# Calculated distance to the site's neighbours and change in volume per atom of cobalt-doped crystals that contain germanium

The table collects PBEsol results from the unnamed code for the distance to the site's neighbours and change in volume per atom of 8 cobalt-doped crystals that contain germanium.

| crystal | crystal structure | defect | mean distance to neighbours (Å) | change in volume (%) |
|---|---|---|---|---|
| CdGeP2 | I-42d | Co-doped, cell of 32 atoms | 2.133 | -1.796 |
| Si9Ge | Cm | Co-doped, cell of 30 atoms | 2.198 | -1.598 |
| Si2Ge | P-3m1 | Co-doped, −1.2% biaxial strain in the (0001) plane, cell of 54 atoms | 2.202 | -0.133 |
| Si3Ge | P-4m2 | Co-doped, cell of 32 atoms | 2.210 | -1.292 |
| Ge | P6_3/mmc | Co-doped, cell of 48 atoms | 2.249 | -1.452 |
| Ni4Si3Ge | Pm | Co-doped, cell of 32 atoms | 2.462 | -0.141 |
| Fe3Ge | P6_3/mmc | Co-doped, cell of 24 atoms | 2.523 | -0.256 |
| FeGe | P2_13 | Co-doped, cell of 32 atoms | 2.627 | -0.099 |

A larger distance to the site's neighbours largely goes together with a larger change in volume per atom, though not for every pair of crystals. The tendency does not hold for Co-doped Ge and Co-doped Si2Ge. With a distance to the site's neighbours of 2.249 Å, Co-doped Ge exceeds Co-doped Si2Ge (2.202 Å) in this respect, but its change in volume per atom of -1.452 % is smaller than that of Co-doped Si2Ge, which is -0.133 %.